# Calculated lattice parameter a, formation energy and minimum optical phonon frequency of crystals of space group Pm-3n

Here are the calculated lattice parameter a, formation energy and minimum optical phonon frequency of 11 crystals of space group Pm-3n. Method: PET-OMAD-S, run in UPET.

| crystal | a (Å) | formation energy (eV/atom) | min. optical phonon at Γ (cm⁻¹) |
|---|---|---|---|
| MgTa3 | 5.219 | 0.30 | 78 |
| MgNb3 | 5.217 | 0.24 | 85 |
| Ta3Si | 5.069 | -0.32 | 86 |
| Re3Sn | 5.015 | 0.62 | 29 |
| AlMo3 | 4.919 | -0.24 | 164 |
| GaMo3 | 4.910 | -0.19 | 146 |
| V3Sn | 4.898 | -0.11 | 91 |
| V3Sb | 4.871 | -0.26 | 115 |
| V3Au | 4.805 | -0.09 | 86 |
| V3Ge | 4.702 | -0.38 | 136 |
| V3Si | 4.644 | -0.52 | 188 |

Where the lattice parameter a is larger, the minimum optical phonon frequency is usually lower. Not all crystals follow this. AlMo3 has a larger lattice parameter a than V3Au, 4.919 Å against 4.805 Å. Its minimum optical phonon frequency, 164 cm⁻¹, is still higher than the 86 cm⁻¹ of V3Au. MgNb3 and Re3Sn are also an exception. MgNb3 has the larger lattice parameter a (5.217 Å against 5.015 Å), but its minimum optical phonon frequency is higher: 85 cm⁻¹ against 29 cm⁻¹.